### Data set: ionisation energy and mean nearest-neighbour distance of films that contain caesium

We calculate the ionisation energy and mean nearest-neighbour distance of 12 films that contain caesium with PBE, running the unnamed code, and collect the results in this table.

```
crystal	crystal structure	film	ionisation energy (eV)	mean nearest-neighbour distance (Å)
Cs6InAs3(010)	P2_1/m	6.5 Å	1.87	3.140
Cs4PBr(11-20)	R-3m	12.5 Å	1.92	3.462
Cs2TlMoF6(110)	Fm-3m	10.1 Å	3.05	2.320
Cs5Cl3F2(110)	–	14 Å, F at the surface	4.30	3.308
CsVAs2Te7(100)	C2	5.3 Å	4.71	2.732
Cs5I2Cl3(110)	–	14 Å, I at the surface	5.05	3.539
Cs2BrCl(10-10)	R-3m	4.4 Å	5.15	3.289
CsCl(110)	–	14 Å, Cl at the surface	5.34	3.523
Cs2SnI6(111)	Fm-3m	7.0 Å	5.77	3.154
Cs2YAgF6(110)	Fm-3m	10.0 Å	5.92	2.378
CsAuBr3(100)	I4/mmm	7.9 Å	6.38	2.744
CsKPtBr3Cl3(11-20)	R3m	11.2 Å	6.62	2.655
```

Cs6InAs3(010) shows the lowest ionisation energy (1.87 eV), while CsKPtBr3Cl3(11-20) shows the highest (6.62 eV). In these data, the mean nearest-neighbour distance does not follow the ionisation energy in any clear way.